For 10 crystals of space group P-62m we calculated the formation energy, lattice parameter a and c-axis Drude plasma energy with PBE in VASP. The values are set out in the following table. The mean atomic mass is derived from the formula, not from the calculations.

<table>
<tr><th>crystal</th><th>formation energy (eV/atom)</th><th>a (Å)</th><th>mean atomic mass (u)</th><th>c-axis Drude plasma energy (eV)</th></tr>
<tr><td>Ti5Al</td><td>-0.1575</td><td>5.03</td><td>44</td><td>2.86</td></tr>
<tr><td>Ta2VN3</td><td>-1.1379</td><td>5.13</td><td>76</td><td>2.91</td></tr>
<tr><td>TaC</td><td>-0.1490</td><td>5.30</td><td>96</td><td>3.18</td></tr>
<tr><td>TaN</td><td>-1.1778</td><td>5.23</td><td>97</td><td>3.20</td></tr>
<tr><td>Ta2MoN3</td><td>-0.9034</td><td>5.20</td><td>83</td><td>5.27</td></tr>
<tr><td>Ru5Re</td><td>-0.0466</td><td>4.73</td><td>115</td><td>5.71</td></tr>
<tr><td>Li5Mg</td><td>-0.0257</td><td>5.28</td><td>10</td><td>6.27</td></tr>
<tr><td>Li5Zn</td><td>-0.0722</td><td>5.04</td><td>17</td><td>6.39</td></tr>
<tr><td>RuRe5</td><td>-0.0286</td><td>4.80</td><td>172</td><td>6.90</td></tr>
<tr><td>LiZn5</td><td>-0.1158</td><td>4.83</td><td>56</td><td>7.99</td></tr>
</table>

The highest c-axis Drude plasma energy belongs to LiZn5 (7.99 eV) and the lowest to Ti5Al (2.86 eV). There is a general tendency for the c-axis Drude plasma energy to be higher where the formation energy is higher. Ti5Al and TaN are an exception: the formation energy of Ti5Al is higher (-0.1575 eV/atom against -1.1778 eV/atom), but its c-axis Drude plasma energy of 2.86 eV is lower than that of TaN (3.20 eV). Li5Mg and LiZn5 are a further exception: Li5Mg has the higher formation energy (-0.0257 eV/atom against -0.1158 eV/atom), yet its c-axis Drude plasma energy, at 6.27 eV, is lower than that of LiZn5 at 7.99 eV. For the 3 entries that contain lithium, the mean c-axis Drude plasma energy is 6.88 eV. The remaining entries have a mean of 4.29 eV.